### Films that contain lithium: ionisation energy and surface energy

Below are the ionisation energy and surface energy of 12 films that contain lithium. All values come from PBE calculations run in the unnamed code.

```
crystal           crystal structure    film  ionisation energy (eV)  surface energy (J/m²)
LiLaTiO4(100)                P4/nmm   7.5 Å                    5.17                   0.76
LiMgP(10-10)                  P-62m   5.7 Å                    3.94                   0.92
Li2TaSbO6(11-20)                R-3  10.4 Å                    7.10                   1.20
Li2S(110)              antifluorite   6.1 Å                    5.33                   0.52
LiCuS(11-20)               P6_3/mmc   3.9 Å                    4.16                   0.38
LiSbSe2(010)                 P2_1/m   8.6 Å                    5.07                   0.13
Li2GeO3(100)                 Cmc2_1   9.7 Å                    6.23                   0.54
Li2PdO2(010)                   Immm   5.7 Å                    4.20                   0.62
Li3AgBrCl3(100)                I4mm   7.8 Å                    5.95                   0.12
LiLa2RuO6(010)               P2_1/c  11.6 Å                    5.02                   1.02
LiGaTe2(11-20)                  R3m  15.4 Å                    5.10                   0.14
LiInSe2(010)                 Pna2_1   4.3 Å                    6.15                   0.31
```

Here, surface energy seems unrelated to ionisation energy. Among these crystals, Li2TaSbO6(11-20) has the highest ionisation energy (7.10 eV) and LiMgP(10-10) the lowest (3.94 eV). The ionisation energy of LiLa2RuO6(010) (5.02 eV) is close to that of LiGaTe2(11-20) (5.10 eV), but the surface energy is not: 1.02 J/m² compared with 0.14 J/m².